Below are 6 crystals of space group P4/mmm with their density of states near the Fermi level and Fermi velocity, calculated with PBEsol using PySCF. Before the calculations, each structure was relaxed with r2SCAN. Mean atomic masses were taken from the formulas rather than calculated.

```
crystal  DOS within 0.2 eV of the Fermi level (states/eV per atom)  mean Fermi velocity (×10⁵ m/s)  mean atomic mass (u)
VO2F                                                         0.296                             3.2                 25.48
ZnSnSe2                                                      0.227                             8.3                 85.51
MnAl2                                                        0.457                             4.5                 36.30
CdSnSe2                                                      0.203                             7.3                 97.27
HgSnSe2                                                      0.254                             8.1                119.31
MnGa2                                                        0.451                             4.7                 64.79
```

As a rule, a higher Fermi velocity comes with a lower density of states near the Fermi level here, with some exceptions. The tendency does not hold for ZnSnSe2 and CdSnSe2. With 8.3 ×10⁵ m/s, ZnSnSe2 has a higher Fermi velocity than CdSnSe2 (7.3 ×10⁵ m/s), while its density of states near the Fermi level, 0.227 states/eV per atom, is higher than that of CdSnSe2 (0.203 states/eV per atom). In the series ZnSnSe2 0.227 states/eV per atom, CdSnSe2 0.203 states/eV per atom, HgSnSe2 0.254 states/eV per atom, one element moves down its group, but the density of states near the Fermi level neither rises nor falls throughout. MnAl2 has the highest density of states near the Fermi level in the table, at 0.457 states/eV per atom. CdSnSe2 has the lowest density of states near the Fermi level, at 0.203 states/eV per atom.